Bulk modulus and formation energy for crystals that contain nitrogen

Here we collect 10 crystals that contain nitrogen. For each one the table gives the bulk modulus and formation energy, calculated with PBE using Quantum ESPRESSO.

```
crystal	structure	bulk modulus (GPa)	formation energy (eV/atom)
PdCu3N	Pm-3m	168.6	0.11
Mg4N	Pm-3m	61.6	-0.18
Zn3Si2GeN6	P31m	157.1	-0.30
NaLiSi2Ge2N6	Cm	148.1	-0.64
Sc2BiN3	Immm	160.8	-0.89
Al3BN4	P-43m	221.4	-1.12
YSc2InN4	I4/mmm	174.8	-1.24
Sc4InN5	I4/mmm	186.2	-1.46
Hf2SN2	P6_3/mmc	175.2	-1.77
LuN	rock salt	179.6	-1.91
```

If you compare pairs of crystals, the one with the higher formation energy mostly has the lower bulk modulus. The tendency does not hold for PdCu3N and NaLiSi2Ge2N6. The formation energy of PdCu3N is 0.11 eV/atom and that of NaLiSi2Ge2N6 is -0.64 eV/atom, but the bulk modulus of PdCu3N (168.6 GPa) is higher than that of NaLiSi2Ge2N6 (148.1 GPa).